### A table of films with (001) faces that contain oxygen with their electron affinity, surface energy and minimum direct gap

Below are the electron affinity, surface energy and minimum direct gap of 10 films with (001) faces that contain oxygen. We calculated them with r2SCAN+rVV10, using the unnamed code.

| crystal | crystal structure | film | electron affinity (eV) | surface energy (J/m²) | minimum direct gap (eV) |
|---|---|---|---|---|---|
| MoPbO4(001) | I4_1/a | 12.3 Å | 4.392 | 0.5 | 2.908 |
| BaMoO4(001) | I4_1/a | 9.5 Å | 2.791 | 0.6 | 4.395 |
| CdO(001) | rock salt | 9.4 Å | 4.724 | 1.0 | 1.710 |
| ZnMoO4(001) | P2/c | 9.7 Å | 5.001 | 1.1 | 3.218 |
| MgO(001) | rock salt | 12.6 Å | 1.225 | 1.3 | 4.239 |
| ZrSiO4(001) | I4_1/a | 10.5 Å | 3.172 | 1.4 | 4.669 |
| TiO2(001) | I4_1/amd | 12.0 Å | 4.677 | 1.5 | 2.154 |
| ZnGeO3(001) | Pnma | 10.0 Å | 5.312 | 1.7 | 2.163 |
| TaInO4(001) | P2/c | 10.3 Å | 3.718 | 1.7 | 3.333 |
| BeO(001) | P4_2/mnm | 12.1 Å | 1.170 | 2.2 | 6.129 |

The largest minimum direct gap belongs to BeO(001), with 6.129 eV. The smallest minimum direct gap belongs to CdO(001), with 1.710 eV. Crystals with a larger minimum direct gap tend to have a smaller electron affinity. The rule is not strict. ZnMoO4(001) and TiO2(001) break the pattern. With 3.218 eV against 2.154 eV, ZnMoO4(001) has the larger minimum direct gap. Its electron affinity of 5.001 eV is larger than the 4.677 eV of TiO2(001).